### Results for crystals of space group P4/mmm: calculated minimum optical phonon frequency and elastic constant C13

Listed below are the minimum optical phonon frequency and elastic constant C13 of 9 crystals of space group P4/mmm, as obtained from calculations at the PET-OMat-S level with UPET 0.3.1.

| crystal | min. optical phonon at Γ (cm⁻¹) | C13 (GPa) |
|---|---|---|
| AlCo6Mo | 159.1 | 153.43 |
| Al3Ni4Cu | 136.3 | 161.44 |
| Nb3Co12W | 128.8 | 161.57 |
| V2FeAu | 122.4 | 138.43 |
| Mn4Al5Co | 88.9 | 104.05 |
| Li2GaPTe | 58.6 | 10.34 |
| LuIn2Pt | 39.4 | 58.59 |
| InCu2Sb | −58.5 | 64.60 |
| Ca4Sc2Mn2O11 | −232.3 | 59.43 |

The data suggest a general tendency: where the minimum optical phonon frequency is higher, the elastic constant C13 is usually higher too. AlCo6Mo and Nb3Co12W go against this tendency. AlCo6Mo has the higher minimum optical phonon frequency of the two (159.1 cm⁻¹ against 128.8 cm⁻¹). Yet its elastic constant C13 is lower: 153.43 GPa against 161.57 GPa. Taking separately the 3 crystals that contain aluminium, one finds a mean minimum optical phonon frequency of 128.1 cm⁻¹ for them and of 9.7 cm⁻¹ for the rest. The phonon frequencies are tabulated with imaginary values given as negative numbers. Any such value means that the structure, in this form, is not stable.